Below are mean nearest-neighbour distance and density for 9 crystals of three elements. All numbers come from WC calculations run in SIESTA 5.4.2.

\begin{tabular}{lrr}
\hline
crystal & mean nearest-neighbour distance (Å) & density (g/cm³) \\
\hline
CuSO4 (F-43m) & 1.563 & 2.168 \\
GaAl3As4 (R3m) & 2.471 & 4.017 \\
NaNbS2 (P6\_3/mmc) & 2.575 & 4.216 \\
SiGe2C (Pmm2) & 2.078 & 4.745 \\
NaLaO2 (R-3m) & 2.478 & 5.040 \\
AlNiAg3 (Cm) & 2.713 & 8.800 \\
YPt2Si2 (P4/nmm) & 2.563 & 10.382 \\
ZrTaC2 (P4/mmm) & 2.267 & 10.413 \\
FePtB2 (Pmc2\_1) & 1.991 & 12.300 \\
\hline
\end{tabular}

At 12.300 g/cm³, the density of FePtB2 is the highest in the set, while CuSO4 sits at the bottom with 2.168 g/cm³. For these entries, density and mean nearest-neighbour distance appear unrelated.